I ran PBE+D3 calculations in CP2K 2026.2 for 11 films with (001) faces. The table gives their electron affinity and band gap. I took structures that had already been relaxed with PBEsol.

| crystal | crystal structure | film | electron affinity (eV) | band gap (eV) |
|---|---|---|---|---|
| KCl(001) | rock salt | 12.5 Å | 1.2 | 5.09 |
| BaCl2(001) | Pnma | 18.7 Å | 1.5 | 5.11 |
| BaI2(001) | Pnma | 21.1 Å | 1.8 | 3.52 |
| Mg5Zn2O7(001) | C2/m | 13.2 Å | 2.4 | 1.97 |
| LiAlO2(001) | P4_12_12 | 6.3 Å | 2.6 | 3.89 |
| Mg2ZnO3(001) | Immm | 17.9 Å | 2.8 | 1.38 |
| LaGaO3(001) | Pnma | 5.5 Å | 2.9 | 2.47 |
| MgSiO3(001) | C2/c | 7.4 Å | 3.0 | 3.01 |
| Na3PS4(001) | I-43m | 13.8 Å | 3.4 | 2.42 |
| Al2O3(001) | C2/m | 10.9 Å | 4.0 | 2.70 |
| Hg2P3Cl(001) | C2/c | 11.2 Å | 4.8 | 0.35 |

For electron affinity, Hg2P3Cl(001) is at the top with 4.8 eV. KCl(001) is at the bottom with 1.2 eV. Crystals with a larger band gap mostly have a smaller electron affinity. It is a tendency, not a strict rule. MgSiO3(001) is one case that doesn't fit. Its band gap of 3.01 eV is larger than the 1.97 eV of Mg5Zn2O7(001). Its electron affinity of 3.0 eV is larger than the 2.4 eV of Mg5Zn2O7(001). Al2O3(001) and Mg2ZnO3(001) also go against the tendency. With 2.70 eV against 1.38 eV, Al2O3(001) has the larger band gap. Its electron affinity of 4.0 eV is still larger than the 2.8 eV of Mg2ZnO3(001).